Here we list densities of states near the Fermi level for 8 crystals of four elements. The calculations used LDA and were run in GPAW 26.7.0. Before these calculations, all structures had been relaxed with r2SCAN+rVV10. Mean atomic mass comes from the chemical formula, not from the calculations.

```
crystal      structure  mean atomic mass (u)  DOS within 0.2 eV of the Fermi level (states/eV per atom)
HfMoTeSe3         P3m1                 106.5                                                      0.337
GaGe2SbTe5        P3m1                 108.3                                                      0.294
BaPbAsCl          Pmm2                 113.7                                                      0.325
ZrMoTeSe3         P3m1                  91.9                                                      0.417
Ni2Bi2Se3S3         R3                  86.8                                                      0.651
Ni2Sb2Se3S3         R3                  69.4                                                      0.552
LaPbPI2          P-6m2                 126.2                                                      0.257
Ni2As2Se3S3         R3                  60.0                                                      0.696
```

As a rule of thumb, a higher density of states near the Fermi level comes with a lower mean atomic mass in this table. Some crystals do not follow it. The trend does not hold for BaPbAsCl and GaGe2SbTe5. Density of states near the Fermi level: 0.325 states/eV per atom for BaPbAsCl, 0.294 states/eV per atom for GaGe2SbTe5. Mean atomic mass: 113.7 u for BaPbAsCl, 108.3 u for GaGe2SbTe5. So BaPbAsCl has the higher density of states near the Fermi level, but its mean atomic mass is higher. The 3 crystals that contain sulfur have a mean density of states near the Fermi level of 0.633 states/eV per atom. The others have a mean of 0.326 states/eV per atom. Ni2As2Se3S3 has the highest density of states near the Fermi level in the table, 0.696 states/eV per atom. LaPbPI2 has the lowest density of states near the Fermi level, 0.257 states/eV per atom. These calculations do not show whether all of these crystals can be made. Some exist only on paper.